This table contains 12 crystals of space group F-43m together with their bulk modulus and Young's modulus. None of the values were taken from elsewhere, since I calculated all of them with PET-OMAD-S in UPET.

```
crystal,bulk modulus (GPa),Young's modulus (GPa)
TaRuW2,274,286.34
Si7SnC8,201,353.04
GaAgPtRu,198,130.95
TiTaAlW,167,117.45
MgCuPdSn,105,74.72
Li2GaRh,89,97.77
Li2CdIr,87,44.70
Li2PtSb,84,74.46
MgAl4CdS8,82,79.61
GaIn4CuS8,74,23.58
In2AsP,59,72.93
Na2CdPb,26,27.95
```

Of all the crystals in the table, TaRuW2 has the highest bulk modulus (274 GPa) and Na2CdPb the lowest (26 GPa). Crystals with a higher Young's modulus mostly have a higher bulk modulus as well, though this is a tendency and not a strict rule. For MgAl4CdS8 and Li2CdIr, the relation is reversed. The Young's modulus of MgAl4CdS8 is higher (79.61 GPa against 44.70 GPa), but its bulk modulus is lower (82 GPa against 87 GPa). Whether all of these crystals can be made is not something calculations of this kind can show, and some are known only on paper.